Computed formation energy, density and mean nearest-neighbour distance of crystals of space group F-43m

Below are calculated formation energy, density and mean nearest-neighbour distance for 10 crystals of space group F-43m. The calculations used MACE-MPA-0 and ran in MACE. One column needs no calculation. The mean atomic mass comes straight from the formula.

| crystal | mean atomic mass (u) | formation energy (eV/atom) | density (g/cm³) | mean nearest-neighbour distance (Å) |
|---|---|---|---|---|
| CuSO4 | 27 | -1.130 | 2.2 | 1.553 |
| Cr4GaCuS8 | 43 | -0.687 | 4.0 | 2.337 |
| MgZnO2 | 30 | -2.162 | 4.1 | 1.993 |
| Si5GeN8 | 23 | -0.877 | 4.4 | 1.847 |
| CaGa5 | 65 | -0.216 | 5.3 | 2.942 |
| Ta4InTe4Se4 | 128 | -0.571 | 7.9 | 2.626 |
| NbFeCoSi | 59 | -0.374 | 8.1 | 2.508 |
| InNi2Ag | 85 | 0.113 | 9.4 | 2.694 |
| CuAgAuSn | 122 | 0.037 | 11.2 | 2.861 |
| InAu4As | 163 | 0.110 | 13.2 | 2.951 |

InAu4As has the highest density in the table, at 13.2 g/cm³. CuSO4 has the lowest, at 2.2 g/cm³. In most cases, the crystal with the higher formation energy also has the higher density. Not every crystal fits. CuSO4 has a higher formation energy than MgZnO2, -1.130 eV/atom against -2.162 eV/atom. Yet its density is lower, 2.2 g/cm³ against 4.1 g/cm³. The 3 crystals that contain indium have a mean density of 10.2 g/cm³. The others average 5.6 g/cm³.